For 9 crystals of space group Cmmm, the Young's modulus, lattice parameter a and longitudinal speed of sound given below were calculated with LDA using GPAW.

```
crystal     Young's modulus (GPa)   a (Å)  longitudinal speed of sound (km/s)
Li5Mg3                       31.1  6.6998                                5.89
SrCaFe4As4                  148.0  5.5344                                5.10
SrCaRu4P4                   198.3  5.6788                                5.69
TiTaAl6                     252.1  5.3544                                7.17
ScZrCo4Si4                  273.5  5.2268                                7.40
GeSnO4                      292.4  6.3884                                7.56
ZrGeO4                      296.1  6.4818                                8.20
HfGeO4                      312.3  6.4741                                7.12
TiSiO4                      387.8  6.1990                               10.54
```

The Young's modulus ranges from 31.1 GPa for Li5Mg3 to 387.8 GPa for TiSiO4. The Young's modulus and the longitudinal speed of sound tend to rise together: a higher Young's modulus usually means a higher longitudinal speed of sound. The tendency does not hold for HfGeO4 and ScZrCo4Si4. Although HfGeO4 has the higher Young's modulus, 312.3 GPa compared with 273.5 GPa, its longitudinal speed of sound of 7.12 km/s is lower than the 7.40 km/s of ScZrCo4Si4.